### Indium vacancies: outward shift of the neighbours and maximum shift of a host atom

For 12 indium vacancies, outward shift of the neighbours and maximum shift of a host atom were calculated with PBE using VASP. The results are given below.

| crystal | crystal structure | defect | mean outward shift of neighbours (Å) | max. shift of a host atom (Å) |
|---|---|---|---|---|
| InN | rock salt | In vacancy, cell of 31 atoms | 0.16 | 0.16 |
| GaIn2Te3 | P-3m1 | In vacancy, cell of 23 atoms | 0.07 | 0.16 |
| InP | wurtzite | In vacancy, cell of 35 atoms | −0.13 | 0.16 |
| Al2In2AsP3 | R3m | In vacancy (next to 4 P), cell of 31 atoms | −0.13 | 0.21 |
| AlIn2As2P | P3m1 | In vacancy (next to 1 As and 3 P), cell of 23 atoms | −0.17 | 0.18 |
| In2AsP | Cm | In vacancy (site 5 of 6), cell of 23 atoms | −0.18 | 0.30 |
| Ga2In3As2P3 | R3m | In vacancy (next to 4 P), cell of 29 atoms | −0.22 | 0.27 |
| In2SbAs | P3m1 | In vacancy (next to 3 As and 1 Sb), +1% biaxial strain in the (0001) plane, cell of 35 atoms | −0.26 | 0.47 |
| In2PN | R3m | In vacancy (next to 4 P), cell of 31 atoms | −0.41 | 0.47 |
| AlIn2Sb3 | P3m1 | In vacancy (site 1 of 4), cell of 35 atoms | −0.45 | 0.46 |
| Ga3In2Sb5 | R3m | In vacancy (site 2 of 2), cell of 29 atoms | −0.48 | 0.55 |
| In5Sb3As2 | R3m | In vacancy (site 4 of 5), cell of 29 atoms | −0.49 | 0.55 |

Outward shift of the neighbours and maximum shift of a host atom tend to move in opposite directions in this table. Compare the In vacancy in In2SbAs (outward shift of the neighbours −0.26 Å, maximum shift of a host atom 0.47 Å) with the In vacancy in AlIn2Sb3 (outward shift of the neighbours −0.45 Å, maximum shift of a host atom 0.46 Å). Here the crystal with the larger outward shift of the neighbours has the larger maximum shift of a host atom. Of the crystals in the table, 4 contain antimony. Their mean outward shift of the neighbours is −0.42 Å, compared with −0.13 Å for the others.